Data on point defects in crystals that contain lanthanum: substitution energy and maximum gap near the Fermi level

Each of the 11 point defects in crystals that contain lanthanum below appears with its substitution energy and maximum gap near the Fermi level, computed with PBEsol in Quantum ESPRESSO.

| crystal | crystal structure | defect | substitution energy (eV) | max. gap near the Fermi level (eV) |
|---|---|---|---|---|
| LaSc2RuO6 | R3 | P-doped, cell of 40 atoms | 4.23 | 0.9 |
| LaBN2 | P-1 | S-doped, cell of 24 atoms | 1.65 | 1.8 |
| LaAl2BiO6 | R32 | Ti-doped, cell of 40 atoms | -1.81 | 2.2 |
| SrLaAlO4 | I4mm | Br-doped, cell of 35 atoms | 5.10 | 2.9 |
| LaSbO4 | Pbcn | Ta-doped, cell of 48 atoms | -5.29 | 3.2 |
| La2O3 | P-3m1 | F-doped, +1.5% biaxial strain in the (0001) plane, cell of 30 atoms | 0.43 | 3.4 |
| LaAlO3 | R-3c | Ge-doped, cell of 40 atoms | 6.05 | 3.7 |
| LaYO3 | P3m1 | Zr-doped, cell of 30 atoms | 2.15 | 3.8 |
| La3YO6 | P3m1 | F-doped, cell of 30 atoms | 0.95 | 3.8 |
| LaMg2TaO6 | R-3 | Sr-doped, cell of 40 atoms | 3.56 | 4.2 |
| LaYAl2O6 | Imm2 | Sr-doped, cell of 40 atoms | 3.67 | 4.3 |

The maximum gap near the Fermi level ranges from 0.9 eV for P-doped LaSc2RuO6 to 4.3 eV for Sr-doped LaYAl2O6. No clear connection between maximum gap near the Fermi level and substitution energy appears in these data.

For these neutral defects, the energies assume that atoms are exchanged with the pure elements.